Longitudinal speed of sound, Poisson's ratio and transverse speed of sound for a set of crystals that contain niobium

The following table collects the calculated longitudinal speed of sound, Poisson's ratio and transverse speed of sound of 14 crystals that contain niobium. The calculations were carried out in SevenNet at the SevenNet-0 level. Unlike the other columns, the mean atomic mass is obtained from the formula and not from calculation.

| crystal | structure | longitudinal speed of sound (km/s) | Poisson's ratio | transverse speed of sound (km/s) | mean atomic mass (u) |
|---|---|---|---|---|---|
| Na2TaNbO6 | P4/mmm | 7.64 | 0.28 | 4.234 | 41.58 |
| TaNbB2O8 | I-4m2 | 8.21 | 0.26 | 4.657 | 35.29 |
| Sm2NbVO8 | I-4 | 5.36 | 0.37 | 2.463 | 47.71 |
| HfNbO4 | P2_1/c | 6.22 | 0.36 | 2.885 | 55.90 |
| Nb2CN | Imm2 | 7.74 | 0.29 | 4.194 | 52.96 |
| NbGaO4 | P2/c | 6.79 | 0.34 | 3.352 | 37.77 |
| TaNb5N6 | P-6m2 | 6.79 | 0.37 | 3.075 | 60.79 |
| Nb6BiSb | Pm-3 | 4.80 | 0.35 | 2.321 | 111.02 |
| TaNbC2 | Fd-3m | 6.67 | 0.31 | 3.500 | 74.47 |
| Sr2ZrNbO6 | C2/m | 6.45 | 0.33 | 3.232 | 45.54 |
| NbWC | P4/nmm | 5.57 | 0.37 | 2.549 | 96.25 |
| ZrHfNb2O8 | C222 | 5.73 | 0.42 | 2.174 | 48.63 |
| Nb2CuRu | Cmmm | 4.64 | 0.41 | 1.774 | 87.61 |
| TaNbC2 | P-3m1 | 6.34 | 0.28 | 3.487 | 74.47 |

Crystals with a higher transverse speed of sound tend to have a lower Poisson's ratio. An exception is TaNb5N6 compared with Nb6BiSb. Although TaNb5N6 has the higher transverse speed of sound, 3.075 km/s against 2.321 km/s, its Poisson's ratio of 0.37 is higher than the 0.35 of Nb6BiSb. The 5 crystals that contain tantalum have a mean Poisson's ratio of 0.30. For the remaining crystals the mean is 0.36.